The table below gives calculated minimum optical phonon frequency and volume per atom for 12 crystals that contain carbon, obtained with PET-MAD-S 1.6 as implemented in UPET 0.3.1.

```
crystal             min. optical phonon at Γ (cm⁻¹)  volume per atom (Å³)
LiBC (P6_3/mmc)                              171.38                   7.5
Ti2V2CN3 (Pmm2)                             -119.31                   9.2
NbMo3C2N2 (Pmm2)                             179.36                  10.5
Hf3Mo3CN5 (P2/m)                            -228.07                  11.0
TaNb2C3 (I4/mmm)                             -67.22                  11.3
HfTa2NbC4 (R3m)                               86.53                  11.4
HfTi3C4 (Pmmm)                              -306.36                  11.7
ZrHf3CN3 (Pmm2)                               96.47                  12.0
Sc2Cu3Ru3C2 (P4mm)                           -40.44                  13.1
HfTiC (R3m)                                  183.37                  14.7
Si3Ge2PbC2 (Cmm2)                             60.82                  17.0
GePb4C3 (Amm2)                                35.73                  22.1
```

The minimum optical phonon frequency of a crystal here gives little indication of its volume per atom. Of the crystals listed, LiBC has the smallest volume per atom (7.5 Å³) and GePb4C3 the largest (22.1 Å³). Please read any negative phonon frequency in the table as an imaginary one. It shows that the structure is not stable in this form. Calculations of this kind cannot tell whether every crystal listed here can be made. Some are known only as theoretical structures.